The table below lists the defect formation energy, outward shift of the neighbours and maximum shift of a host atom of 8 gallium vacancies in crystals that contain arsenic, all calculated with PET-OMat-S in UPET 0.3.1.

```
crystal      crystal structure                                       defect  defect formation energy (eV)  mean outward shift of neighbours (Å)  max. shift of a host atom (Å)
Ga6Sb3AsP2                P3m1   Ga vacancy (site 6 of 6), cell of 35 atoms                         2.082                                −0.526                          2.184
Ga4SbAs3                  P3m1   Ga vacancy (site 4 of 4), cell of 31 atoms                         1.598                                −0.310                          0.349
Al3Ga2Sb4As                R3m  Ga vacancy (next to 4 Sb), cell of 29 atoms                         2.090                                −0.279                          0.314
Al2Ga2Sb3As                R3m  Ga vacancy (next to 4 Sb), cell of 31 atoms                         2.041                                −0.238                          0.403
Al2GaSbAs2                P3m1                 Ga vacancy, cell of 23 atoms                         2.780                                −0.204                          0.474
Ga3SbAs2                  P3m1   Ga vacancy (site 2 of 6), cell of 35 atoms                         2.826                                −0.145                          0.266
Ga6SbAs2P3                P3m1   Ga vacancy (next to 4 P), cell of 35 atoms                         3.628                                −0.056                          0.221
Al3GaAs2P2                  Pm                 Ga vacancy, cell of 31 atoms                         4.391                                −0.052                          0.069
```

In this set, no crystal exceeds the Ga vacancy in Al3GaAs2P2 in defect formation energy (4.391 eV), and none falls below the Ga vacancy in Ga4SbAs3 (1.598 eV). There is a general tendency for the defect formation energy to be higher where the outward shift of the neighbours is larger.

One exception is the Ga vacancy in Ga4SbAs3: its outward shift of the neighbours of −0.310 Å is larger than that of the Ga vacancy in Ga6Sb3AsP2 (−0.526 Å), but its defect formation energy, 1.598 eV, is lower than the 2.082 eV of the Ga vacancy in Ga6Sb3AsP2. Averaged over the 3 crystals that contain phosphorus, the defect formation energy is 3.367 eV, compared with 2.267 eV for the remaining ones.